## Table of calculated band gap and effective hole mass: crystals that contain oxygen

This table gives calculated values, not measured ones: the band gap and effective hole mass of 6 crystals that contain oxygen, obtained with LDA in SIESTA. All calculations use structures relaxed beforehand with PBEsol. The calculations do not produce the mean atomic mass. It comes directly from the chemical formula.

```
crystal             band gap (eV)  mean atomic mass (u)  hole mass (mₑ)
Sr2NbGaO6 (P4/mmm)            0.7                  43.4            1.29
SnSiO4 (P2)                   2.1                  35.1            4.55
MgZrAl2O6 (Imm2)              3.5                  26.5            1.28
Si3GeO8 (P2/m)                3.6                  23.7            1.26
HfTiO4 (P-42_1m)              2.3                  48.4            2.36
TiSi3O8 (R-3m)                4.2                  21.7            1.45
```

The band gap ranges from 0.7 eV for Sr2NbGaO6 to 4.2 eV for TiSi3O8. In general, the band gap falls as the mean atomic mass rises, although not in every case. The tendency does not hold between HfTiO4 and Sr2NbGaO6: the mean atomic mass is 48.4 u for HfTiO4 and 43.4 u for Sr2NbGaO6, but the band gap is 2.3 eV for HfTiO4 and 0.7 eV for Sr2NbGaO6, so HfTiO4 has the larger band gap. Among the 3 crystals that contain silicon, the mean band gap is 3.3 eV, against 2.2 eV for all other entries.